# A look at lattice parameter a and elastic constant C33 in crystals of space group P-3m1 that contain nitrogen

Here are 12 crystals of space group P-3m1 that contain nitrogen, with their lattice parameter a and elastic constant C33 as calculated with SevenNet-0 using SevenNet. The column for mean atomic mass is the exception here: it is read off the formula, not computed.

```
crystal    a (Å)  C33 (GPa)  mean atomic mass (u)
Ca2NF       3.48        158                  28.3
Hf2SN2      3.59        227                  83.4
Nb2VCN2     3.09        360                  46.1
Hf2MoN3     3.23        360                  82.5
Ti4Ru2CN    3.00        368                  52.5
Ti2InN3     3.10        372                  42.1
Zr2HfCN2    3.27        384                  66.8
Hf2NbCN2    3.22        391                  81.7
Cr2MoN3     2.91        452                  40.3
ZrAlMo4N6   2.90        674                  48.8
ZrMoN2      2.95        733                  53.8
ZrHfMo4N6   2.93        795                  61.5
```

Where the elastic constant C33 is higher, the lattice parameter a is mostly smaller. The tendency has exceptions, among them Zr2HfCN2 and Nb2VCN2. Although the elastic constant C33 of Zr2HfCN2 is higher, at 384 GPa against 360 GPa, its lattice parameter a is larger: 3.27 Å against 3.09 Å.

For elastic constant C33, the 4 crystals that contain zirconium average 646 GPa, against 336 GPa for the others. Looking at elastic constant C33 alone, ZrHfMo4N6 leads with 795 GPa, and Ca2NF trails with 158 GPa.